Distance to the site's neighbours and change in volume per atom of point defects in crystals that contain tellurium

Here we look at 11 point defects in crystals that contain tellurium. For each one, MACE-MPA-0+D3(BJ) calculations in MACE gave the distance to the site's neighbours and change in volume per atom shown in the table.

| crystal | crystal structure | defect | mean distance to neighbours (Å) | change in volume (%) |
|---|---|---|---|---|
| Cd5TeSeS3 | R3m | As-doped, cell of 40 atoms | 2.5734 | -0.91 |
| Ga8Te3Se5 | P3m1 | 6.67% Sb | 2.6207 | 0.80 |
| MgZnTe2 | R3m | Li-doped, cell of 28 atoms | 2.7455 | 1.84 |
| WMoTeS3 | P3m1 | Sb-doped, −1.5% biaxial strain in the (0001) plane, cell of 24 atoms | 2.8063 | 1.86 |
| Sb4Te5Se | R-3m | Zn-doped, cell of 30 atoms | 2.8291 | -1.80 |
| WTeS | P-6m2 | Bi-doped, cell of 24 atoms | 2.8668 | 0.18 |
| Bi2Te2S | R-3m | As-doped, cell of 35 atoms | 2.9019 | -0.82 |
| BiSbTe2Se | R3m | 25% Ge | 2.9910 | -1.00 |
| Bi2Te2Se | R-3m | 25% Sb, −1% biaxial strain in the (0001) plane | 3.1279 | -0.38 |
| Bi2Te3 | R-3m | 12.5% Pb | 3.2033 | -0.21 |
| Bi2Sb4Te9 | P-1 | I-doped, cell of 30 atoms | 3.2200 | 1.10 |

There is no clear tendency between distance to the site's neighbours and change in volume per atom among these crystals. The change in volume per atom ranges from -1.80 % for Zn-doped Sb4Te5Se up to 1.86 % for Sb-doped WMoTeS3. Mean change in volume per atom: -0.66 % for the 5 crystals that contain selenium, 0.66 % for all others. A similar distance to the site's neighbours does not mean a similar change in volume per atom. Sb-doped WMoTeS3 and Zn-doped Sb4Te5Se have a distance to the site's neighbours of 2.8063 Å and 2.8291 Å, but a change in volume per atom of 1.86 % and -1.80 %.